We calculated volume per atom, effective electron mass and formation energy for 14 crystals of space group C2/m that contain nitrogen. The method was PBEsol. The program was VASP 6.6.1. The results are listed below. The mean atomic mass follows directly from the formula of each crystal.

```
crystal,volume per atom (Å³),electron mass (mₑ),formation energy (eV/atom),mean atomic mass (u)
ZnH8Br2N4,10.0,0.572,-0.45,19.3
Y2Al4GaInN8,10.5,0.210,-1.00,36.4
Sc3GaN4,10.8,0.317,-1.57,32.6
ScIn2BN4,10.8,0.133,0.00,42.7
SiGe2Sn3N8,11.3,0.155,-0.16,45.8
Hf3SiGe2N8,11.3,0.477,-0.93,58.6
Sc2AlIn3N6,11.5,0.222,-0.76,45.4
AlIn3N4,11.6,0.120,-0.14,53.4
Hf4SiGeN8,11.8,0.351,-1.21,66.2
Sc3BiN4,12.5,0.529,-1.29,50.0
Y3Ga2N5,12.9,0.390,-1.09,47.6
Y3In4N7,13.3,0.160,-0.74,58.9
CdHg2C3N6,13.7,0.632,0.33,52.8
TaSN,18.7,1.031,-0.83,75.7
```

Crystals with a larger volume per atom mostly have a higher mean atomic mass as well. Compare Y3Ga2N5 with Hf3SiGe2N8. The volume per atom of Y3Ga2N5, 12.9 Å³, is larger than the 11.3 Å³ of Hf3SiGe2N8. The mean atomic mass of Y3Ga2N5, 47.6 u, is lower than the 58.6 u of Hf3SiGe2N8. This goes against the tendency. The volume per atom ranges from 10.0 Å³ for ZnH8Br2N4 to 18.7 Å³ for TaSN.